## Crystals that contain aluminium: maximum atomic orbital moment and net spin moment per atom

For 14 crystals that contain aluminium, the maximum atomic orbital moment and net spin moment per atom were calculated with PBEsol+SOC using VASP 6.6.1, and the results are collected in the table below. The calculations were performed on crystal structures that had first been relaxed with PBEsol. Unlike the other columns, the mean atomic mass is not calculated but is determined by the formula alone.

| crystal | structure | max. orbital moment of an atom (μB) | mean atomic mass (u) | net moment per atom (μB) |
|---|---|---|---|---|
| AlFe2Sn | R-3m | 0.02 | 64.3 | 0.09 |
| AlNi3 | Cu3Au type | 0.02 | 50.8 | 0.17 |
| Al7Co3Ni2Pt2 | P2/m | 0.02 | 62.4 | 0.12 |
| BaMn2Al2 | I4/mmm | 0.01 | 60.2 | 0.00 |
| MnAl | CsCl type | 0.04 | 41.0 | 0.93 |
| Al3Fe5 | Cmmm | 0.04 | 45.0 | 0.42 |
| AlFe | CsCl type | 0.04 | 41.4 | 0.33 |
| AlFe2Sn | Heusler | 0.01 | 64.3 | 0.08 |
| AlCo3 | Cu3Au type | 0.10 | 50.9 | 0.94 |
| MnAl2 | P4/mmm | 0.02 | 36.3 | 0.41 |
| TiAlAg6 | Pmm2 | 0.01 | 90.3 | 0.05 |
| AlFe3 | Fm-3m | 0.06 | 48.6 | 1.47 |
| AlCoNiIr | Pmmm | 0.07 | 84.2 | 0.35 |
| MnAl | P4/mmm | 0.03 | 41.0 | 1.13 |

Of the crystals in the table, AlFe3 has the largest net spin moment per atom (1.47 μB) and BaMn2Al2 the smallest (0.00 μB). A tendency can be observed for the net spin moment per atom to be larger in crystals whose maximum atomic orbital moment is larger, though not without exceptions. Compared with MnAl (P4/mmm), AlCoNiIr has the larger maximum atomic orbital moment (0.07 μB against 0.03 μB) and nevertheless the smaller net spin moment per atom (0.35 μB against 1.13 μB), contrary to the tendency.